**Density, maximum zone-centre phonon frequency without LO shift, Young's modulus and longitudinal speed of sound in a set of crystals of space group R3**

For 10 crystals of space group R3 the calculated density, maximum zone-centre phonon frequency without LO shift, Young's modulus and longitudinal speed of sound are given below. The calculations used SevenNet-0 and were run in SevenNet.

```
crystal,density (g/cm³),"max. phonon at Γ, no LO shift (cm⁻¹)",Young's modulus (GPa),longitudinal speed of sound (km/s)
Sc2GaInS6,3.684,317.61,66.6,5.4
Sc3AlO6,3.866,642.76,219.7,8.7
ScGa2InS6,4.012,318.48,57.7,5.1
Sc2GaInSe6,5.057,217.03,41.5,4.0
Sc2GaInO6,5.222,612.63,176.5,7.0
MgZrCdGeO6,5.681,701.87,195.1,6.8
Sc2TiBiO6,5.761,549.61,124.2,5.8
La2RuBiO6,7.412,470.07,53.2,3.9
GaHgSn2O6,7.920,593.66,112.3,4.7
FeRuBi2O6,8.465,507.62,73.5,3.8
```

There is a tendency for longitudinal speed of sound and Young's modulus to go up together, with some exceptions. For Sc2GaInS6 and GaHgSn2O6 the order is different: Sc2GaInS6 has the higher longitudinal speed of sound (5.4 km/s versus 4.7 km/s), while its Young's modulus (66.6 GPa) is lower than that of GaHgSn2O6 (112.3 GPa). A further exception is ScGa2InS6 compared with FeRuBi2O6. Although ScGa2InS6 has a higher longitudinal speed of sound (5.1 km/s versus 3.8 km/s), its Young's modulus of 57.7 GPa is lower than the 73.5 GPa found for FeRuBi2O6. The longitudinal speed of sound is highest for Sc3AlO6, with 8.7 km/s, and lowest for FeRuBi2O6, with 3.8 km/s. Taking the 3 crystals that contain bismuth separately, their mean longitudinal speed of sound comes to 4.5 km/s, while the others average 6.0 km/s. When one element is replaced by the next one down its group, the longitudinal speed of sound goes down every time: Sc2GaInO6 7.0 km/s, Sc2GaInS6 5.4 km/s, Sc2GaInSe6 4.0 km/s.